In the following table I have gathered the formation energies of 9 crystals of space group Pnma that contain oxygen, which were obtained from MACE-MPA-0 calculations carried out in MACE. The column for mean atomic mass follows from the formula alone and is therefore not a calculated result.

```
crystal	mean atomic mass (u)	formation energy (eV/atom)
YAlO3	32.8	-3.46
ZrO2	41.1	-3.43
Ca2SiO4	24.6	-3.23
ScGaO3	32.5	-2.79
CaSO3	24.0	-2.29
MgSO4	20.1	-2.13
GaHO2	25.7	-1.73
MgRuO3	34.7	-1.72
SnPbO3	74.8	-1.54
```

The two ends of the range of formation energy are SnPbO3, with the highest formation energy of −1.54 eV/atom, and YAlO3, with the lowest formation energy of −3.46 eV/atom. Knowing the formation energy of a crystal in this table does not give a clear indication of its mean atomic mass.